The table below lists the work function, mean nearest-neighbour distance and surface energy of 18 films with (11-20) faces. All values were calculated with PBEsol using Quantum ESPRESSO.

| crystal | crystal structure | film | work function (eV) | mean nearest-neighbour distance (Å) | surface energy (J/m²) |
|---|---|---|---|---|---|
| IrRu(11-20) | WC type | 8.1 Å | 4.849 | 2.567 | 3.77 |
| TiMoN2(11-20) | P-6m2 | 7.2 Å | 4.090 | 2.025 | 2.42 |
| NaCrSe2(11-20) | R-3m | 5.6 Å | 4.007 | 2.559 | 0.76 |
| Hg(11-20) | hcp | 6.5 Å | 4.537 | 3.055 | 0.29 |
| In2SbP(11-20) | R-3m | 3.9 Å | 4.641 | 2.609 | 0.51 |
| Al3Rh(11-20) | P-6m2 | 5.8 Å | 4.154 | 2.508 | 1.55 |
| Al3CoCu(11-20) | P3m1 | 8.1 Å | 4.696 | 2.395 | 1.79 |
| NiSb(11-20) | NiAs type | 7.8 Å | 4.748 | 2.507 | 1.13 |
| Hf4C3N(11-20) | R-3m | 6.5 Å | 3.349 | 2.130 | 3.67 |
| Al2NiCuPt(11-20) | P3m1 | 6.1 Å | 4.712 | 2.431 | 1.69 |
| MoB2(11-20) | P6/mmm | 4.5 Å | 5.244 | 1.934 | 2.61 |
| Zr2CS(11-20) | P6_3/mmc | 5.1 Å | 3.451 | 2.315 | 2.43 |
| AgPt(11-20) | R-3m | 9.7 Å | 4.745 | 2.707 | 1.81 |
| MgNiO2(11-20) | R-3m | 6.0 Å | 4.080 | 1.994 | 1.97 |
| Pb5SeS4(11-20) | R-3m | 6.3 Å | 4.270 | 2.744 | 0.62 |
| NbCu(11-20) | NiAs type | 6.0 Å | 4.015 | 2.417 | 2.18 |
| NiMoP2(11-20) | P6_3/mmc | 5.0 Å | 4.875 | 2.249 | 2.13 |
| HfMoCN(11-20) | P3m1 | 5.9 Å | 3.978 | 2.066 | 2.89 |

The surface energy tends to be lower where the mean nearest-neighbour distance is larger. The tendency does not hold for IrRu(11-20) and MgNiO2(11-20). Here IrRu(11-20) has the larger mean nearest-neighbour distance (2.567 Å, against 1.994 Å for MgNiO2(11-20)), but its surface energy, 3.77 J/m², is higher than the 1.97 J/m² found for MgNiO2(11-20). Another deviation is observed for AgPt(11-20) and NiSb(11-20). Of the two, the larger mean nearest-neighbour distance belongs to AgPt(11-20), at 2.707 Å against 2.507 Å, whereas the surface energy of AgPt(11-20) is higher, at 1.81 J/m² against 1.13 J/m². At one end of the range lies Hg(11-20), with a mean nearest-neighbour distance of 3.055 Å, and at the other end lies MoB2(11-20), with a mean nearest-neighbour distance of 1.934 Å. The comparison of IrRu(11-20) with In2SbP(11-20) is instructive. With a mean nearest-neighbour distance of 2.567 Å and 2.609 Å, respectively, the two are almost alike in this respect, but their surface energies of 3.77 J/m² and 0.51 J/m² are clearly distinct.